**Shear modulus, band gap and volume per atom for a set of crystals that contain arsenic**

This table gathers calculated values of shear modulus, band gap and volume per atom for 10 crystals that contain arsenic. The calculations used PBEsol and were run in VASP.

| crystal | structure | shear modulus (GPa) | band gap (eV) | volume per atom (Å³) |
|---|---|---|---|---|
| K2AgAs | Cmcm | 11.9 | 1.2 | 29.02 |
| B4Sb3As | P-43m | 92.8 | 0.7 | 16.80 |
| Be2SiSnSbAs3 | P1 | 44.3 | 0.2 | 21.67 |
| Li2ZnCdAs2 | P-4m2 | 37.3 | 0.2 | 18.57 |
| MgAs2P2 | P2_1/c | 30.4 | 0.0 | 21.25 |
| NiAsSe | P2_13 | 63.1 | 0.0 | 16.10 |
| In4SbAs2P | I-42m | 25.9 | 0.0 | 28.95 |
| GaInAsN | Pmc2_1 | 41.4 | 0.0 | 18.48 |
| AlGa2SbAs2 | I-4m2 | 36.8 | 0.3 | 24.66 |
| Ga5As4P | R3m | 45.0 | 0.6 | 22.14 |

B4Sb3As shows the highest shear modulus in the table, at 92.8 GPa, while K2AgAs shows the lowest, at 11.9 GPa. As a general tendency, the shear modulus is lower in crystals whose volume per atom is larger. The trend does not hold for Ga5As4P and Li2ZnCdAs2. Although Ga5As4P has the larger volume per atom (22.14 Å³ versus 18.57 Å³), its shear modulus of 45.0 GPa is higher than the 37.3 GPa of Li2ZnCdAs2.